I calculated the transverse speed of sound, Young's modulus and Poisson's ratio of 10 crystals of space group Cm with GFN1-xTB, using tblite 0.8.0, and collect the results in the table below.

| crystal | transverse speed of sound (km/s) | Young's modulus (GPa) | Poisson's ratio |
|---|---|---|---|
| In2AsP | 1.9 | 51.29 | 0.36 |
| In5AsP4 | 2.2 | 61.75 | 0.34 |
| Ga3InSbAs3 | 2.1 | 62.32 | 0.33 |
| Ga3SbAs2P2 | 2.5 | 79.29 | 0.29 |
| Ga2AsP | 2.7 | 84.32 | 0.28 |
| SiGe8Sn | 2.6 | 84.51 | 0.30 |
| Al2AsP | 3.3 | 85.56 | 0.29 |
| Al2GaAsP2 | 3.3 | 90.55 | 0.28 |
| Al7AsP6 | 3.8 | 93.46 | 0.28 |
| HfTi5C3N3 | 4.1 | 306.08 | 0.28 |

The calculated Young's modulus is lowest for In2AsP, with 51.29 GPa, and highest for HfTi5C3N3, with 306.08 GPa. The Young's modulus and the transverse speed of sound broadly go together in this table. A higher Young's modulus usually comes with a higher transverse speed of sound. This does not hold for Ga3InSbAs3 and In5AsP4. Although Ga3InSbAs3 has the higher Young's modulus (62.32 GPa against 61.75 GPa), its transverse speed of sound (2.1 km/s) is lower than that of In5AsP4 (2.2 km/s). In the series Al2AsP 85.56 GPa, Ga2AsP 84.32 GPa, In2AsP 51.29 GPa, where only one element changes down a group, the Young's modulus falls at every step. The calculations do not indicate which of these crystals can be synthesized, and some of them are purely hypothetical.